# Exercise: comparing band gaps across crystals that contain fluorine

We start from a table of 10 crystals that contain fluorine. The columns give the band gaps, which were obtained from LDA calculations run in GPAW. All crystal structures were first relaxed with r2SCAN, and the calculations were then done on those structures. The mean atomic mass listed here follows from the formula and does not depend on the calculations.

| crystal | band gap (eV) | mean atomic mass (u) |
|---|---|---|
| Cs2PtI3F3 (Fmm2) | 0.4 | 99.8 |
| SrAgSF (P4/nmm) | 1.0 | 61.6 |
| KBaGeO3F (P-6m2) | 2.7 | 45.2 |
| CsCdF3 (cubic perovskite) | 3.0 | 60.5 |
| Tl3SiF7 (P4/mbm) | 3.4 | 70.4 |
| CsSnF3 (R3c) | 3.6 | 61.7 |
| Ca3PbF8 (Pm-3m) | 4.8 | 40.0 |
| YOF (P4/nmm) | 4.8 | 41.3 |
| NaHF2 (R-3m) | 6.7 | 15.5 |
| CaF2 (fluorite) | 6.9 | 26.0 |

- If we sort by band gap, CaF2 comes out on top with 6.9 eV and Cs2PtI3F3 ends up last with 0.4 eV.
- In most rows, the mean atomic mass is lower when the band gap is larger. This is a tendency rather than a strict rule.
- A departure from this is found for CsSnF3 and KBaGeO3F. Although the band gap of CsSnF3 is larger (3.6 eV versus 2.7 eV), its mean atomic mass is higher (61.7 u versus 45.2 u).
- Tl3SiF7 and SrAgSF also go against the tendency. The band gap of Tl3SiF7 is larger (3.4 eV versus 1.0 eV), and still the mean atomic mass of Tl3SiF7, at 70.4 u, is higher than that of SrAgSF, at 61.6 u.
- If we pick out the 3 crystals that contain caesium, their mean band gap is 2.3 eV, compared with 4.3 eV for the remaining ones.